The table below lists the density of states near the Fermi level and work function of 10 films with (10-10) faces, and every value in it was calculated with LDA in SIESTA. Before these calculations, the crystal structures had already been relaxed with a different method, PBEsol.

| crystal | crystal structure | film | DOS within 0.2 eV of the Fermi level (states/eV per atom) | work function (eV) |
|---|---|---|---|---|
| W2Mo(10-10) | CdI2 type | 3.9 Å | 1.05 | 4.094 |
| Al3Pt2(10-10) | P-3m1 | 3.6 Å | 0.61 | 4.552 |
| TaNbWP3(10-10) | – | 10 Å, W at the surface | 0.64 | 4.566 |
| Ti2NbN3(10-10) | P-3m1 | 5.2 Å | 0.63 | 4.048 |
| WMoN2(10-10) | P-3m1 | 9.8 Å | 0.46 | 4.578 |
| MgPdO2(10-10) | R-3m | 4.4 Å | 0.70 | 5.085 |
| Hf2CN(10-10) | P-3m1 | 11.0 Å | 0.49 | 3.049 |
| Ge3C(10-10) | P6_3mc | 15.6 Å | 0.19 | 4.894 |
| NiPd(10-10) | R-3m | 5.4 Å | 1.78 | 4.981 |
| Pt2Si(10-10) | P-62m | 5.6 Å | 0.39 | 5.272 |

The density of states near the Fermi level and the work function do not seem to follow each other in any clear way for the crystals listed. If we sort the table by work function, Pt2Si(10-10) comes out on top with 5.272 eV, and Hf2CN(10-10) sits at the bottom with 3.049 eV. Among the crystals listed, 3 contain nitrogen. Their work function averages 3.892 eV, compared with 4.778 eV for the others.